# Numerical experiment: minimum direct gap, effective hole mass and effective electron mass of crystals of three elements

The following table gives the minimum direct gap, effective hole mass and effective electron mass of 14 crystals of three elements. The values are results of LDA calculations carried out in GPAW with local orbitals. Structural relaxation preceded these calculations and was done with r2SCAN+D3(BJ). Unlike the other quantities, the mean atomic mass requires no calculation beyond the formula.

| crystal | structure | minimum direct gap (eV) | hole mass (mₑ) | electron mass (mₑ) | mean atomic mass (u) |
|---|---|---|---|---|---|
| Ga2TeSe | P6_3mc | 0.39 | 0.23 | 0.103 | 86.5 |
| Hf2Se3S | Pm | 0.55 | 0.24 | 0.421 | 104.3 |
| Ga3In5S8 | P3m1 | 0.68 | 0.27 | 0.151 | 65.0 |
| Ga2SeS | Cm | 1.56 | 0.33 | 0.295 | 62.6 |
| In2SeS | Cm | 1.31 | 0.33 | 0.245 | 85.2 |
| Ga3InS4 | P3m1 | 1.10 | 0.35 | 0.169 | 56.5 |
| ScAlSe3 | P3m1 | 1.04 | 0.43 | 0.202 | 61.8 |
| Al2SeS | Cm | 2.15 | 0.47 | 0.449 | 41.2 |
| ZrSn3S8 | P2/m | 0.78 | 0.49 | 0.518 | 58.7 |
| MgSn3O4 | Pmm2 | 1.91 | 0.63 | 0.430 | 55.6 |
| Hf2SnS6 | C2/m | 1.12 | 0.86 | 0.570 | 74.2 |
| ZnSn5O6 | Pm | 1.66 | 0.87 | 0.414 | 62.9 |
| MgSn5O6 | Pm | 1.83 | 0.96 | 0.432 | 59.5 |
| PtSnS4 | P3m1 | 1.42 | 1.32 | 0.535 | 73.7 |

The effective electron mass ranges from 0.103 mₑ for Ga2TeSe to 0.570 mₑ for Hf2SnS6. On the whole, the effective electron mass is larger where the effective hole mass is larger. The tendency fails for Ga3InS4 relative to Hf2Se3S: the effective hole mass is larger for Ga3InS4 (0.35 mₑ, as against 0.24 mₑ), whereas the effective electron mass is smaller (0.169 mₑ, as against 0.421 mₑ). Dividing the table by whether the crystals contain gallium gives a mean effective electron mass of 0.179 mₑ for the 4 that do and 0.422 mₑ for those that do not. Replacing one element by the next member down its group lowers the effective electron mass each time (Al2SeS 0.449 mₑ, Ga2SeS 0.295 mₑ, In2SeS 0.245 mₑ).